For 6 crystals that contain indium, the Fermi velocities were calculated with LDA using FLEUR MaX-R8.1. The results are given in the table below. The geometries used here were taken from earlier relaxations with PBEsol. The mean atomic mass in the table was obtained from the chemical formula and was not a result of the calculations.

| crystal | structure | mean Fermi velocity (×10⁵ m/s) | mean atomic mass (u) |
|---|---|---|---|
| InCd2Ag | F-43m | 12.76 | 111.9 |
| InSe | CsCl type | 7.65 | 96.9 |
| ScIn3 | Cu3Au type | 6.02 | 97.4 |
| InPd3 | Cu3Au type | 3.56 | 108.5 |
| AgInTe2 | P3m1 | 2.36 | 119.5 |
| InAgS2 | P3m1 | 2.14 | 71.7 |

The data gave no indication that the mean atomic mass and the Fermi velocity were related. The highest Fermi velocity in the set belonged to InCd2Ag, at 12.76 ×10⁵ m/s, while InAgS2 had the lowest Fermi velocity, at 2.14 ×10⁵ m/s.